**Calculated band gaps for crystals of space group P-3m1 that contain oxygen**

Below you'll find band gaps for 7 crystals of space group P-3m1 that contain oxygen. These are calculated values (HSE06@PBE, run in GPAW 26.7.0). Structural relaxation was done separately, with PBEsol, before any of these values were calculated. Mean atomic mass is just worked out from the formula, so it isn't a computed result like the other columns.

```
crystal       band gap (eV)  mean atomic mass (u)
BaZrP2O8                6.1                  34.9
YGa2InO6                3.5                  43.9
Hf2GeO6                 3.5                  58.4
LaIn2SbO6               1.7                  58.6
Ba5Ta2Nb2O15            5.0                  61.4
YIn2BiO6                2.3                  62.4
Sr3TeO2                 1.1                  70.4
```

Of all the crystals listed, BaZrP2O8 has the largest band gap and Sr3TeO2 the smallest band gap: 6.1 eV and 1.1 eV, respectively. Crystals with a larger band gap mostly have a lower mean atomic mass, though not in every case. It doesn't hold for Ba5Ta2Nb2O15 and YGa2InO6. With 5.0 eV against 3.5 eV, Ba5Ta2Nb2O15 has the larger band gap of the two, yet its mean atomic mass (61.4 u) is higher than that of YGa2InO6 (43.9 u).